**Worked example: density and mean nearest-neighbour distance of crystals of space group P-3m1**

Here are 10 crystals of space group P-3m1 together with their density and mean nearest-neighbour distance. These values are calculated, not measured: the method is PBE, and the program is SIESTA.

\begin{tabular}{lrr}
\hline
crystal & density (g/cm³) & mean nearest-neighbour distance (Å) \\
\hline
Ti4Nb2CN & 5.862 & 2.32 \\
Ba2SrTi3O9 & 5.644 & 2.16 \\
TaV & 11.692 & 2.66 \\
YF3 & 4.018 & 2.27 \\
Cd2TeSe & 6.821 & 2.95 \\
Sc2GaInO6 & 4.854 & 2.09 \\
Al3CoNi2 & 5.921 & 2.48 \\
Ba2SrNb3O9 & 6.286 & 2.22 \\
ReMoP2 & 9.837 & 2.45 \\
Hg6Te5Se & 9.488 & 3.02 \\
\hline
\end{tabular}

The mean nearest-neighbour distance ranges from 2.09 Å for Sc2GaInO6 up to 3.02 Å for Hg6Te5Se. Comparing the columns, crystals with a higher density mostly have a larger mean nearest-neighbour distance as well. Compare Ba2SrTi3O9 and YF3. Ba2SrTi3O9 has the higher density, 5.644 g/cm³ against 4.018 g/cm³. But its mean nearest-neighbour distance, 2.16 Å, is smaller than the 2.27 Å of YF3.

As a rule, PBE slightly overestimates volumes and therefore slightly underestimates densities.